**Calculated density of states near the Fermi level and Fermi velocity of elemental crystals**

For 15 elemental crystals, the density of states near the Fermi level and Fermi velocity given here were obtained from optB88-vdW calculations carried out with VASP.

| crystal | DOS within 0.2 eV of the Fermi level (states/eV per atom) | mean Fermi velocity (×10⁵ m/s) |
|---|---|---|
| Ag (fcc) | 0.3 | 14.067 |
| Au (bcc) | 0.3 | 13.786 |
| Cu (I4/mmm) | 0.3 | 10.986 |
| Al (hcp) | 0.4 | 14.734 |
| Sb (hcp) | 0.7 | 10.284 |
| Hf (hcp) | 0.8 | 3.903 |
| Co (hcp) | 0.9 | 3.387 |
| Fe (bcc) | 1.0 | 4.032 |
| Pt (bcc) | 1.0 | 6.559 |
| Ca (fcc) | 1.2 | 3.334 |
| Ta (bcc) | 1.4 | 5.883 |
| Nb (hcp) | 1.4 | 4.524 |
| Ti (fcc) | 1.7 | 3.501 |
| Mn (bcc) | 2.1 | 2.791 |
| Ti (bcc) | 2.2 | 3.043 |

There is a general tendency for the Fermi velocity to be lower in crystals whose density of states near the Fermi level is higher. This is not without exceptions. Ta, whose density of states near the Fermi level of 1.4 states/eV per atom is higher than that of Co (0.9 states/eV per atom), has a Fermi velocity of 5.883 ×10⁵ m/s, which is higher than the 3.387 ×10⁵ m/s of Co. Of all the crystals in the table, Al shows the highest Fermi velocity (14.734 ×10⁵ m/s) and Mn the lowest (2.791 ×10⁵ m/s).